**Mean nearest-neighbour distance and surface energy of films with (11-20) faces**

The table below lists the mean nearest-neighbour distance and surface energy of 13 films with (11-20) faces, all calculated with PET-OMat-S in UPET.

| crystal | crystal structure | film | mean nearest-neighbour distance (Å) | surface energy (J/m²) |
|---|---|---|---|---|
| ZnBeSe2(11-20) | P3m1 | 3.9 Å | 2.2179 | 0.21 |
| FeCoSi4(11-20) | R-3m | 3.8 Å | 2.2967 | 1.55 |
| K4ZnP2(11-20) | R-3m | 11.2 Å | 2.7894 | 0.26 |
| Si2Ge5C3(11-20) | R3m | 3.5 Å | 1.9509 | 0.51 |
| TiCrSb2(11-20) | P-3m1 | 8.1 Å | 2.7110 | 1.03 |
| AlGaIn3Sb5(11-20) | R3m | 6.8 Å | 2.7781 | 0.39 |
| CoNi2Si6(11-20) | P-3m1 | 3.8 Å | 2.2972 | 1.37 |
| TiAlCu(11-20) | P3m1 | 5.6 Å | 2.5454 | 1.39 |
| Al2PN(11-20) | R-3m | 9.4 Å | 2.0285 | 0.22 |
| Ge7C(11-20) | P3m1 | 9.5 Å | 2.2915 | 0.44 |
| AlBSbN(11-20) | P3m1 | 5.1 Å | 1.7705 | 0.42 |
| Al6CoCu2Ag(11-20) | P3m1 | 6.2 Å | 2.4561 | 1.16 |
| CoAg(11-20) | WC type | 6.7 Å | 2.4819 | 0.95 |

There is no clear link between the mean nearest-neighbour distance and the surface energy among these crystals.